For 10 point defects in crystals that contain selenium the table gives change in volume per atom, substitution energy and distance to the site's neighbours. The numbers were calculated with LDA, run in SIESTA 5.4.2.

\begin{tabular}{lrrrrr}
\hline
crystal & crystal structure & defect & change in volume (\%) & substitution energy (eV) & mean distance to neighbours (Å) \\
\hline
WMoSe2S2 & P-6m2 & Nb-doped, cell of 24 atoms & 0.6 & -0.8 & 2.437 \\
NbWSe4 & P-6m2 & V-doped, cell of 24 atoms & -0.3 & -0.5 & 2.499 \\
ZnCd3Se4 & P-43m & Li-doped, cell of 32 atoms & -0.2 & -0.2 & 2.462 \\
Cd2SeS & P3m1 & Hg-doped, −2.4\% biaxial strain in the (0001) plane, cell of 36 atoms & 0.1 & 0.5 & 2.578 \\
W3MoTe4Se4 & Pmm2 & As-doped, cell of 24 atoms & -2.2 & 0.6 & 2.522 \\
W2Te3Se & P3m1 & Sb-doped, cell of 24 atoms & -0.8 & 1.1 & 2.759 \\
W2TeSe2S & P3m1 & As-doped, cell of 24 atoms & -0.7 & 1.2 & 2.561 \\
Mg3SeS2 & P3m1 & Te-doped, cell of 24 atoms & 3.2 & 1.6 & 2.700 \\
TaMoSe2S2 & P3m1 & As-doped, cell of 24 atoms & 0.5 & 2.6 & 2.553 \\
Mg4TeSe3 & P-43m & As-doped, cell of 32 atoms & 0.2 & 2.9 & 2.594 \\
\hline
\end{tabular}

A larger distance to the site's neighbours usually comes with a higher substitution energy here, with some exceptions. Sb-doped W2Te3Se breaks this: its distance to the site's neighbours is larger than that of As-doped TaMoSe2S2, 2.759 Å against 2.553 Å, yet its substitution energy is lower, 1.1 eV against 2.6 eV. The 5 crystals that contain tungsten have a mean substitution energy of 0.3 eV. For the others it is 1.5 eV. As-doped Mg4TeSe3 has the highest substitution energy in the table, 2.9 eV, while Nb-doped WMoSe2S2 has the lowest, -0.8 eV.

The defect energies are for neutral defects, with atoms exchanged with the pure elements.